# Results for crystals of two elements: Fermi velocity and maximum atomic spin moment

The following values are calculated, not measured: Fermi velocity and maximum atomic spin moment for 6 crystals of two elements, obtained with WC in FLEUR. Before these calculations, the structures were relaxed with a different method, PBE. The mean atomic mass requires no calculation beyond the formula itself.

```
crystal            mean Fermi velocity (×10⁵ m/s)  max. spin moment of an atom (μB)  mean atomic mass (u)
HoP (rock salt)                              0.29                             3.761                    98
TbN (rock salt)                              0.75                             5.994                    86
Mg2Co (CdI2 type)                            3.34                             1.317                    36
CoPd (R-3m)                                  3.36                             1.962                    83
FeAg (R-3m)                                  3.81                             2.896                    82
CrPb (NiAs type)                             4.16                             3.154                   130
```

As a rule, though not without exceptions, a higher mean atomic mass goes together with a larger maximum atomic spin moment in this table. One departure from the trend: CrPb has a higher mean atomic mass than TbN (130 u versus 86 u), while its maximum atomic spin moment is smaller (3.154 μB versus 5.994 μB). At the upper end of the maximum atomic spin moment values is TbN with 5.994 μB. At the lower end is Mg2Co with 1.317 μB.